Computed mean nearest-neighbour distance and work function for films with (111) faces

For 10 films with (111) faces, the table gives the mean nearest-neighbour distance and work function as calculated with PBE in the unnamed plane-wave code.

```
crystal       crystal structure                    film  mean nearest-neighbour distance (Å)  work function (eV)
In3Sn(111)                    –  9 Å, Sn at the surface                               3.1305                4.16
Pd(111)                     fcc                  11.4 Å                               2.7830                5.23
Ag(111)                     fcc                   9.6 Å                               2.9125                4.48
CoSi2(111)             fluorite                  15.5 Å                               2.3072                5.08
In(111)                     bcc                   7.7 Å                               3.1699                3.83
MnNi6Pt(111)                  –  8 Å, Mn at the surface                               2.5228                4.92
LiAl3(111)           Cu3Au type                   7.0 Å                               2.8413                3.99
Co(111)                     fcc                  16.2 Å                               2.4537                5.03
YPb3(111)            Cu3Au type                  17.0 Å                               3.3243                3.73
MnPt3(111)           Cu3Au type                   4.5 Å                               2.7310                5.18
```

A larger work function mostly goes with a smaller mean nearest-neighbour distance. A counterexample is Pd(111), whose work function of 5.23 eV is larger than the 5.03 eV of Co(111), while its mean nearest-neighbour distance, 2.7830 Å, is larger than the 2.4537 Å found for Co(111). At the extremes of work function stand Pd(111) with 5.23 eV and YPb3(111) with 3.73 eV.